The following table contains density and Young's modulus for 10 crystals of space group C2. The values were calculated with the unnamed plane-wave code at the PBEsol level. Some of these crystals exist only on paper, and calculations of this kind do not show whether all of them can be made.

| crystal | density (g/cm³) | Young's modulus (GPa) |
|---|---|---|
| InTlTe5 | 6.8 | 33.9 |
| Sn2CO6 | 5.3 | 38.0 |
| Li2Al2TeSe3 | 3.7 | 41.4 |
| In2Cu2SeS3 | 5.1 | 68.4 |
| La2TaNbS8 | 4.9 | 75.4 |
| Mg3Zn2HgO6 | 5.5 | 95.9 |
| ScInSi2O7 | 4.2 | 176.8 |
| YScTa2O8 | 7.5 | 186.3 |
| SiC3O8 | 3.1 | 202.9 |
| Nb3AsP2 | 7.2 | 278.1 |

No clear relation between the Young's modulus and the density is apparent in this table. The highest density in the table is found for YScTa2O8 (7.5 g/cm³), the lowest for SiC3O8 (3.1 g/cm³).